### Results for point defects in crystals that contain silicon: defect formation energy and density of states near the Fermi level

With PBE in CP2K 2026.2, the defect formation energy and density of states near the Fermi level were calculated for 11 point defects in crystals that contain silicon, and the table collects the results.

| crystal | crystal structure | defect | defect formation energy (eV) | DOS within 0.4 eV of the Fermi level (states/eV per atom) |
|---|---|---|---|---|
| WMoSi3Ge | P4mm | Ge-on-Mo antisite, cell of 24 atoms | 5.13 | 0.31 |
| Co3NiSi8 | I4/mmm | C interstitial, cell of 25 atoms | 3.58 | 0.20 |
| Si6GeSnC6 | R3m | C vacancy (site 5 of 6), cell of 41 atoms | 3.16 | 0.19 |
| W3Si5Ge | Cm | Si vacancy (site 1 of 5), cell of 26 atoms | 2.42 | 0.33 |
| W2MoSi4Ge2 | Imm2 | Si vacancy (next to 4 Ge, 1 Mo, 1 Si and 4 W), cell of 26 atoms | 2.11 | 0.36 |
| Si2Ge3C | Cm | Si vacancy (next to 1 C), cell of 35 atoms | 2.06 | 0.20 |
| YNbSi4 | Amm2 | Nb interstitial, cell of 31 atoms | 1.67 | 0.37 |
| Zr2TiPtSi4 | Pm | Ti-on-Zr antisite (site 2 of 2), cell of 32 atoms | 0.43 | 0.55 |
| ZrSi2 | Fddd | N interstitial, cell of 37 atoms | 0.14 | 0.32 |
| HfTiSi4 | P2/c | Ti-on-Hf antisite, cell of 24 atoms | −0.05 | 0.35 |
| TiVSi2 | Pmmm | Ti-on-V antisite, cell of 32 atoms | −0.42 | 0.69 |

On the whole, the defect formation energy falls as the density of states near the Fermi level rises, though not in every case. A counterexample is the Si vacancy in W2MoSi4Ge2, whose density of states near the Fermi level of 0.36 states/eV per atom is higher than the 0.32 states/eV per atom of the N interstitial in ZrSi2, while its defect formation energy, 2.11 eV, is higher than the 0.14 eV found for the N interstitial in ZrSi2. The density of states near the Fermi level of the Ti-on-V antisite in TiVSi2, 0.69 states/eV per atom, is the highest in the table, and that of the C vacancy in Si6GeSnC6, 0.19 states/eV per atom, is the lowest. All defects are taken as neutral, with energies for atoms exchanged with the pure elements.